Calculated mean nearest-neighbour distance, Debye temperature and elastic constant C12 for crystals of three elements

The table below lists mean nearest-neighbour distance, Debye temperature and elastic constant C12 for 11 crystals of three elements. These are calculated values, obtained with PBE using SIESTA 5.4.2.

| crystal | structure | mean nearest-neighbour distance (Å) | elastic Debye temperature (K) | C12 (GPa) |
|---|---|---|---|---|
| Cs2PtI6 | Fm-3m | 3.0228 | 104.7 | 10.9 |
| Tl3Br2Cl | P-6m2 | 3.3427 | 97.6 | 13.8 |
| Mg4SiGe | P4/mmm | 2.7782 | 492.9 | 22.1 |
| Ga2HgSe4 | I-4 | 2.5139 | 189.8 | 22.6 |
| MgCd2Te3 | I-4m2 | 2.8505 | 161.3 | 22.6 |
| Al2AsP | P-4m2 | 2.4267 | 450.5 | 28.9 |
| GaAlSb2 | P3m1 | 2.7028 | 258.4 | 29.4 |
| Sc3TlC | Pm-3m | 2.4695 | 451.7 | 40.2 |
| KCoF3 | cubic perovskite | 2.2146 | 401.9 | 56.7 |
| CuPbO2 | P4/mmm | 2.1662 | 320.2 | 113.5 |
| ZnCuO2 | R3m | 1.9702 | 316.1 | 126.1 |

The mean nearest-neighbour distance and the elastic constant C12 broadly run in opposite directions here. A larger mean nearest-neighbour distance usually means a lower elastic constant C12, though not in every case. The trend does not hold everywhere. Tl3Br2Cl has a larger mean nearest-neighbour distance than Cs2PtI6 (3.3427 Å vs. 3.0228 Å), and still its elastic constant C12 (13.8 GPa) is higher than that of Cs2PtI6 (10.9 GPa). ZnCuO2 has the highest elastic constant C12, at 126.1 GPa, while Cs2PtI6 has the lowest, at 10.9 GPa.